**Calculated volume per atom and density in crystals of space group R3m**

Here 6 crystals of space group R3m are listed with volume per atom and density. These values were calculated in VASP with rev-vdW-DF2. The column of mean atomic mass needs no calculation. The formula fixes it.

```
crystal  mean atomic mass (u)  volume per atom (Å³)  density (g/cm³)
BN                      12.41                  8.78             2.35
CSO                     20.02                 20.42             1.63
GeSe                    75.80                 23.17             5.43
WS2                     82.65                 17.99             7.63
InSe                    96.90                 29.89             5.38
SbAs                    98.34                 26.15             6.25
```

The volume per atom ranges from 8.78 Å³ for BN to 29.89 Å³ for InSe. A larger volume per atom mostly goes with a higher mean atomic mass. This is a tendency, not a strict rule. One exception is CSO. Its volume per atom of 20.42 Å³ exceeds the 17.99 Å³ of WS2. Its mean atomic mass, 20.02 u, is nevertheless lower than the 82.65 u of WS2.